### Results on minimum direct gap and electron affinity for sheets that contain tellurium

This report covers 12 sheets that contain tellurium. Their minimum direct gap and electron affinity were obtained from LDA calculations carried out in VASP 6.6.1 and are given in the following table. Before the present calculations, r2SCAN+D3(BJ) had been used to relax the crystal structures.

| crystal | form | minimum direct gap (eV) | electron affinity (eV) |
|---|---|---|---|
| Mo2TeS3 | 2 layers | 1.247 | 4.251 |
| Ga4TeSe3 | 2 layers | 1.189 | 4.248 |
| Bi3SbTe6 | single layer | 1.082 | 4.682 |
| ThTe2I2 | 2 layers | 1.080 | 4.557 |
| SiSbTe3 | 2 layers | 0.976 | 4.303 |
| In2TeSe | 2 layers | 0.966 | 4.356 |
| MoTe4Br | 2 layers | 0.913 | 4.255 |
| Sn3TeSe8 | single layer | 0.912 | 5.474 |
| ThTe3 | 2 layers | 0.698 | 5.123 |
| GeBiTe3 | 3 layers | 0.614 | 4.726 |
| Bi4Sb2Te9 | 2 layers | 0.510 | 4.748 |
| BiSbTe3 | 2 layers | 0.499 | 4.698 |

The largest electron affinity in the table belongs to Sn3TeSe8 (5.474 eV), the smallest to Ga4TeSe3 (4.248 eV). On the whole, electron affinity and minimum direct gap move in opposite directions across the table, although individual crystals depart from this. The comparison of Bi3SbTe6 with MoTe4Br runs against this tendency. Although the electron affinity of Bi3SbTe6 is larger, at 4.682 eV compared with 4.255 eV, its minimum direct gap of 1.082 eV is larger than the 0.913 eV of MoTe4Br. A similar departure is observed when Sn3TeSe8 is compared with BiSbTe3. The electron affinity is larger for Sn3TeSe8 (5.474 eV) than for BiSbTe3 (4.698 eV), whereas the minimum direct gap of Sn3TeSe8 (0.912 eV) is larger than that of BiSbTe3 (0.499 eV). Bi3SbTe6 and BiSbTe3 show that a similar electron affinity need not imply a similar minimum direct gap: their electron affinities are 4.682 eV and 4.698 eV, their minimum direct gaps 1.082 eV and 0.499 eV.